**Crystals that contain fluorine, calculated minimum direct gaps**

The table lists minimum direct gaps for 7 crystals that contain fluorine, calculated with r2SCANh in VASP. The crystal structures were relaxed beforehand with PBEsol. Mean atomic masses follow from the chemical formulas and are not results of the calculations.

```
crystal,mean atomic mass (u),minimum direct gap (eV)
Na2ScCuF6 (Fm-3m),27,1.451
NaAsF6 (Fm-3m),26,6.974
Au4NF (P-43m),137,0.634
LiVF3 (R-3),23,4.558
NaSbF6 (Fm-3m),32,6.955
NaPF6 (Fm-3m),21,9.264
LiTaF3 (R-3),49,0.585
```

The minimum direct gap is largest for NaPF6, at 9.264 eV, and smallest for LiTaF3, at 0.585 eV. The minimum direct gap and the mean atomic mass largely run against each other: a larger minimum direct gap usually comes with a lower mean atomic mass. Against this tendency, NaAsF6 has a larger minimum direct gap than LiVF3 (6.974 eV against 4.558 eV) and still a higher mean atomic mass (26 u against 23 u). Replacing one element by the next in its group lowers the minimum direct gap each time: NaPF6 9.264 eV, NaAsF6 6.974 eV, NaSbF6 6.955 eV.